# Computed maximum atomic spin moments for a set of crystals of space group Cm

We calculated the maximum atomic spin moments of 10 crystals of space group Cm with LDA in GPAW 26.7.0. The results are collected in the table below. All structures had first been relaxed with PBEsol. The properties were then calculated with another method. The mean atomic mass follows from the chemical formula alone, so it is not a calculated result.

```
crystal,max. spin moment of an atom (μB),mean atomic mass (u)
MnCdTe2,4.0,105.64
MnHgSeS,3.9,91.64
MnCoPt2B2,2.6,87.61
Mn2CuBiSe4,3.8,87.29
MnCdSe2,4.0,81.32
Mn2CuSbSe4,3.7,76.38
Mn2CuAsSe4,3.7,70.53
LiMnTeSe,3.7,67.11
TiNb2VS8,0.0,45.09
FeCo2NiB2,1.7,42.34
```

The maximum atomic spin moment and the mean atomic mass tend to rise together: a larger maximum atomic spin moment usually goes with a higher mean atomic mass. Compare MnCdSe2 and MnCoPt2B2. MnCdSe2 has the larger maximum atomic spin moment, 4.0 μB against 2.6 μB. Its mean atomic mass, however, is lower: 81.32 u against 87.61 u. The 6 crystals that contain selenium have a mean maximum atomic spin moment of 3.8 μB. The mean for the other crystals is 2.1 μB.

Calculations of this kind do not show whether all of these crystals can be made. Some of them exist only on paper.